Longitudinal speed of sound and shear modulus of crystals that contain zirconium

All values in the table are calculated. They cover the longitudinal speed of sound and shear modulus of 13 crystals that contain zirconium and come from SevenNet-l3i5+D3(BJ) runs in SevenNet.

\begin{tabular}{lrrr}
\hline
crystal & structure & longitudinal speed of sound (km/s) & shear modulus (GPa) \\
\hline
Na3ZrF8 & Cmcm & 4.2 & 13.8 \\
ZrHfSn2O8 & C222 & 5.9 & 39.3 \\
ZrHfTiSnO8 & P2 & 6.3 & 40.7 \\
ZrHf3O8 & C222 & 5.7 & 42.0 \\
Ba2ZrPbO6 & I4/m & 5.3 & 47.2 \\
Ba2Zr2Ti3O12 & R-3 & 6.0 & 59.0 \\
ZrTiZn2O6 & R3 & 7.0 & 62.8 \\
BaSrZr2O6 & Pmm2 & 6.7 & 77.8 \\
ZrGeO4 & I4\_1/amd & 7.6 & 80.3 \\
ZrHfGe2O8 & I-4 & 6.9 & 86.6 \\
ZrHfO4 & Cmmm & 6.8 & 89.9 \\
ZrGeO4 & Cmmm & 7.9 & 100.5 \\
ZrHfSiGeO8 & Pm & 7.6 & 107.9 \\
\hline
\end{tabular}

The shear modulus generally follows the longitudinal speed of sound: where one is higher, the other is usually higher. Not every pair fits. ZrHfSn2O8 has a longitudinal speed of sound of 5.9 km/s and Ba2ZrPbO6 one of 5.3 km/s, yet the shear modulus of ZrHfSn2O8 (39.3 GPa) is lower than that of Ba2ZrPbO6 (47.2 GPa).

ZrTiZn2O6 and ZrHfO4 are a further exception: ZrTiZn2O6 has the higher longitudinal speed of sound (7.0 km/s against 6.8 km/s), yet its shear modulus is lower (62.8 GPa against 89.9 GPa). At the top end, ZrHfSiGeO8 reaches a shear modulus of 107.9 GPa, and at the bottom end Na3ZrF8 has 13.8 GPa. The mean shear modulus is 93.8 GPa for the 4 crystals that contain germanium and 52.5 GPa for the others.